The table lists electron affinity and minimum direct gap for 11 films with (010) faces. All values were calculated with PBEsol in VASP.

| crystal | crystal structure | film | electron affinity (eV) | minimum direct gap (eV) |
|---|---|---|---|---|
| Mg3Zn2O5(010) | Immm | 6.4 Å | 2.8 | 2.40 |
| AlIn2Sb3(010) | Imm2 | 13.6 Å | 3.9 | 0.82 |
| Li2LuBiS4(010) | C2/m | 3.8 Å | 2.7 | 2.96 |
| In2IBr(010) | Amm2 | 7.0 Å | 3.7 | 1.63 |
| Al3SbPN(010) | Cm | 3.6 Å | 3.9 | 1.96 |
| ZrHf2O6(010) | – | 8 Å, Zr at the surface | 1.5 | 2.06 |
| HfSnO4(010) | – | 10 Å, O at the surface | 5.7 | 1.41 |
| Al4SbAs3(010) | Cm | 10.3 Å | 4.6 | 0.87 |
| Li2Ga2Se3S(010) | Cm | 3.9 Å | 3.6 | 2.80 |
| SiGe5(010) | Imm2 | 18.0 Å, H-capped | 3.8 | 0.77 |
| Na2ZnSnO4(010) | C2/m | 6.3 Å | 3.8 | 1.41 |

Of all entries, Li2LuBiS4(010) has the largest minimum direct gap (2.96 eV) and SiGe5(010) the smallest (0.77 eV). Where the electron affinity is larger, the minimum direct gap is usually smaller.

The trend is not followed by HfSnO4(010) and SiGe5(010). The electron affinity of HfSnO4(010) is larger (5.7 eV, against 3.8 eV for SiGe5(010)), while the minimum direct gap of HfSnO4(010), at 1.41 eV, is larger than the 0.77 eV of SiGe5(010). Another exception is given by Al3SbPN(010) and Na2ZnSnO4(010). The electron affinity of Al3SbPN(010) is larger, at 3.9 eV against 3.8 eV, but its minimum direct gap of 1.96 eV is larger than that of Na2ZnSnO4(010), which is 1.41 eV. Averaged over the 3 crystals that contain antimony, the minimum direct gap is 1.22 eV. Over the remaining crystals it is 1.93 eV.